**Calculated refractive index and transverse speed of sound of crystals of space group C2/m**

Listed below are 7 crystals of space group C2/m with their refractive index and transverse speed of sound, as obtained from PBE calculations in VASP 6.6.1. Mean atomic mass: obtained from the formula, not computed.

```
crystal,long-wavelength refractive index,transverse speed of sound (km/s),mean atomic mass (u)
Sc3Al2GaN6,2.88,5.3,29
MgSiO3,1.71,5.0,20
Na2LiRh3O6,2.63,3.2,38
NaLi2Rh3O6,2.67,3.0,37
AlAuC2N4,2.20,2.9,38
Rb4PdPtC4,2.39,1.9,69
LiPbIO,2.15,1.2,89
```

The highest transverse speed of sound in the table belongs to Sc3Al2GaN6 (5.3 km/s), the lowest transverse speed of sound to LiPbIO (1.2 km/s). Where the transverse speed of sound is higher, the mean atomic mass is mostly lower. An exception is Sc3Al2GaN6: its transverse speed of sound is higher than that of MgSiO3 (5.3 km/s against 5.0 km/s), but its mean atomic mass is higher (29 u against 20 u). Splitting the table into the 3 crystals that contain lithium and the rest gives a mean transverse speed of sound of 2.5 km/s for the first group and 3.8 km/s for the second.